# Computed Young's modulus, minimum direct gap and elastic constant C13 across crystals that contain tellurium

Using the unnamed code with HISS, we obtained the Young's modulus, minimum direct gap and elastic constant C13 of 6 crystals that contain tellurium, listed below.

```
crystal     structure  Young's modulus (GPa)  minimum direct gap (eV)  C13 (GPa)
Be4CdTe5        I-4m2                   88.4                     2.73         41
Zn2AlAuTe4      I-42m                   65.7                     2.09         44
Zn2AlAgTe4      I-42m                   59.4                     2.42         41
ZnCd3Te4         P3m1                   45.9                     1.95         28
Mg2GaAgTe4      I-42m                   42.5                     2.57         36
NaZn2AlTe4      I-42m                   39.6                     2.49         35
```

Be4CdTe5 shows the highest Young's modulus in the table, at 88.4 GPa, while NaZn2AlTe4 shows the lowest, at 39.6 GPa. The Young's modulus and the elastic constant C13 broadly rise together: where the Young's modulus is higher, the elastic constant C13 is mostly higher. For Be4CdTe5 and Zn2AlAuTe4 the pattern is reversed: Be4CdTe5 leads in Young's modulus (88.4 GPa against 65.7 GPa), yet its elastic constant C13 is lower (41 GPa against 44 GPa).